### Crystals of space group R-3m compared by density and density of states near the Fermi level

For 13 crystals of space group R-3m, the density and density of states near the Fermi level were calculated with PBE in VASP 6.6.1, and the results are collected below. Only the mean atomic mass is not a calculated result. It is obtained from the formula.

```json
[
  {"crystal": "Hg", "density (g/cm³)": 11.279, "mean atomic mass (u)": 200.59, "DOS within 0.2 eV of the Fermi level (states/eV per atom)": 0.260},
  {"crystal": "Cu5Ge2", "density (g/cm³)": 7.804, "mean atomic mass (u)": 66.14, "DOS within 0.2 eV of the Fermi level (states/eV per atom)": 0.324},
  {"crystal": "Li2NiAg4Pt", "density (g/cm³)": 9.327, "mean atomic mass (u)": 87.39, "DOS within 0.2 eV of the Fermi level (states/eV per atom)": 0.362},
  {"crystal": "ZnAl4", "density (g/cm³)": 3.541, "mean atomic mass (u)": 34.66, "DOS within 0.2 eV of the Fermi level (states/eV per atom)": 0.378},
  {"crystal": "MgZn4GaOs2", "density (g/cm³)": 10.397, "mean atomic mass (u)": 92.00, "DOS within 0.2 eV of the Fermi level (states/eV per atom)": 0.399},
  {"crystal": "Al4Sn", "density (g/cm³)": 3.904, "mean atomic mass (u)": 45.33, "DOS within 0.2 eV of the Fermi level (states/eV per atom)": 0.440},
  {"crystal": "TaNb3N4", "density (g/cm³)": 9.915, "mean atomic mass (u)": 64.46, "DOS within 0.2 eV of the Fermi level (states/eV per atom)": 0.458},
  {"crystal": "Al4CoNi2Ru", "density (g/cm³)": 6.444, "mean atomic mass (u)": 48.16, "DOS within 0.2 eV of the Fermi level (states/eV per atom)": 0.472},
  {"crystal": "Pd3GePb2", "density (g/cm³)": 11.348, "mean atomic mass (u)": 134.38, "DOS within 0.2 eV of the Fermi level (states/eV per atom)": 0.516},
  {"crystal": "Ti4Cr2AlSn", "density (g/cm³)": 5.832, "mean atomic mass (u)": 55.14, "DOS within 0.2 eV of the Fermi level (states/eV per atom)": 0.527},
  {"crystal": "YTaS2", "density (g/cm³)": 7.599, "mean atomic mass (u)": 83.49, "DOS within 0.2 eV of the Fermi level (states/eV per atom)": 0.847},
  {"crystal": "FeNi3", "density (g/cm³)": 8.673, "mean atomic mass (u)": 57.98, "DOS within 0.2 eV of the Fermi level (states/eV per atom)": 1.222},
  {"crystal": "Nb2Ni3Ag", "density (g/cm³)": 9.109, "mean atomic mass (u)": 78.29, "DOS within 0.2 eV of the Fermi level (states/eV per atom)": 1.401}
]
```

At 1.401 states/eV per atom, the density of states near the Fermi level of Nb2Ni3Ag is the highest in the table. At the other end stands Hg, whose density of states near the Fermi level of 0.260 states/eV per atom is the lowest. In this table, the density of states near the Fermi level and the mean atomic mass show no clear relation to each other. The mean density of states near the Fermi level is 0.864 states/eV per atom for the 4 crystals that contain nickel and 0.461 states/eV per atom for those that do not.